**Band gap and mean nearest-neighbour distance across crystals that contain selenium**

The table holds calculated band gap and mean nearest-neighbour distance for 11 crystals that contain selenium. All runs used r2SCAN in VASP 6.6.1.

\begin{tabular}{lrr}
\hline
crystal & band gap (eV) & mean nearest-neighbour distance (Å) \\
\hline
Hg4Te2SeS (Cm) & 0.00 & 2.68 \\
Sb2Se3 (P2\_1/m) & 0.30 & 2.70 \\
Al3GaSe4 (I-42m) & 0.00 & 2.56 \\
Zn3SeS2 (I-4m2) & 2.33 & 2.36 \\
Cd3Hg2Te3Se2 (R3m) & 0.00 & 2.74 \\
LiSbSe2 (I4\_1/amd) & 0.00 & 2.83 \\
MgZnCd2Se4 (Pm) & 1.51 & 2.53 \\
In2Se3 (P6\_1) & 1.55 & 2.59 \\
InCu2BSe4 (I-4) & 0.97 & 2.24 \\
Hg3Se2S (P3m1) & 0.00 & 2.62 \\
InAgTeSe (Cc) & 0.43 & 2.67 \\
\hline
\end{tabular}

The mean nearest-neighbour distance is largest for LiSbSe2 and smallest for InCu2BSe4, at 2.83 Å and 2.24 Å respectively. Where the mean nearest-neighbour distance is larger, the band gap is usually smaller. Sb2Se3 and Al3GaSe4 do not fit the tendency. With 2.70 Å against 2.56 Å, Sb2Se3 has the larger mean nearest-neighbour distance, while its band gap of 0.30 eV is larger than the 0.00 eV of Al3GaSe4.